The table lists the calculated minimum direct gaps of 7 crystals of space group Pa-3, obtained with PBEsol in FLEUR. Before the calculations, each structure was relaxed with PBE. The mean atomic mass follows from the formula and is not a calculated result.

```
crystal,mean atomic mass (u),minimum direct gap (eV)
SnO2,50,0.6
HfO2,70,4.3
ZnS2,43,1.7
GeO2,35,0.7
FeS2,40,0.4
MgTe2,93,1.1
TiO2,27,1.7
```

HfO2 has the largest minimum direct gap in the table (4.3 eV), and FeS2 has the smallest minimum direct gap (0.4 eV). No clear relation between minimum direct gap and mean atomic mass appears in these data.